Density of states near the Fermi level and Fermi velocity of crystals that contain ruthenium

For 10 crystals that contain ruthenium, the density of states near the Fermi level and Fermi velocity were calculated with revTPSS, using VASP. The results are gathered in the table below. These calculations start from structures that had been relaxed with PBEsol, not with the method used for the values themselves. Unlike the other columns, the mean atomic mass does not come from the calculations but from the formula of each crystal.

| crystal | structure | DOS within 0.2 eV of the Fermi level (states/eV per atom) | mean atomic mass (u) | mean Fermi velocity (×10⁵ m/s) |
|---|---|---|---|---|
| Al3Ru | R-3m | 0.4 | 45.50 | 7.7 |
| RuPbAsP | P3m1 | 0.5 | 103.54 | 5.3 |
| RuPbP2 | R3m | 0.7 | 92.55 | 4.6 |
| CoRu3 | Imm2 | 1.0 | 90.54 | 4.1 |
| PtRu3 | Imm2 | 1.1 | 124.57 | 4.0 |
| TiNbRu2 | P4/mmm | 0.8 | 85.73 | 3.6 |
| AlAgPtRu | F-43m | 0.9 | 107.75 | 3.5 |
| TiAlAgRu | I-4m2 | 0.7 | 70.95 | 3.5 |
| NiCuRu2 | R-3m | 1.3 | 81.09 | 3.2 |
| Co2NiRu | Cmmm | 1.3 | 69.41 | 2.9 |

The Fermi velocity ranges from 2.9 ×10⁵ m/s for Co2NiRu to 7.7 ×10⁵ m/s for Al3Ru. If we compare the Fermi velocity with the density of states near the Fermi level, we see a general tendency for a higher Fermi velocity to come with a lower density of states near the Fermi level. An exception is CoRu3. Its Fermi velocity (4.1 ×10⁵ m/s) is higher than that of TiAlAgRu (3.5 ×10⁵ m/s), while its density of states near the Fermi level (1.0 states/eV per atom) is higher than that of TiAlAgRu (0.7 states/eV per atom).